### Results for crystals that contain indium: density, longitudinal speed of sound and Young's modulus

The table below lists the density, longitudinal speed of sound and Young's modulus I have calculated so far for 15 crystals that contain indium, using PBEsol in CP2K 2026.2.

| crystal | structure | density (g/cm³) | longitudinal speed of sound (km/s) | Young's modulus (GPa) |
|---|---|---|---|---|
| Al2GaInO6 | P-3m1 | 5.34 | 7.751 | 239.9 |
| In2Pt | antifluorite | 10.78 | 3.717 | 83.5 |
| LiInTeO | Pmm2 | 5.17 | 3.078 | 27.3 |
| InP | rock salt | 5.85 | 4.843 | 105.1 |
| ScIn3N4 | Pm-3m | 7.43 | 6.617 | 269.5 |
| InSb | zinc blende | 5.51 | 3.509 | 51.8 |
| In2AsP | P-4m2 | 5.10 | 4.371 | 73.7 |
| InTlSeS | R3m | 7.11 | 3.371 | 59.8 |
| InPd | CsCl type | 10.58 | 4.120 | 92.1 |
| AlGaIn2O6 | R3 | 6.34 | 6.856 | 212.9 |
| GaIn2AsP2 | P3m1 | 4.85 | 4.727 | 83.7 |
| ScInN2 | P3m1 | 5.22 | 6.202 | 126.2 |
| Al2InN3 | P3m1 | 4.76 | 7.630 | 213.3 |
| YInN2 | P4/mmm | 7.00 | 6.599 | 260.5 |
| AlIn2AsP2 | P3m1 | 4.36 | 5.019 | 84.1 |

On the whole, a higher longitudinal speed of sound is mostly found in the crystals whose Young's modulus is higher. I note an exception in ScIn3N4 compared with Al2GaInO6: its Young's modulus is higher (269.5 GPa versus 239.9 GPa), while its longitudinal speed of sound is lower (6.617 km/s versus 7.751 km/s). Al2GaInO6 comes out with the highest longitudinal speed of sound in the table, 7.751 km/s, while the lowest longitudinal speed of sound, 3.078 km/s, belongs to LiInTeO.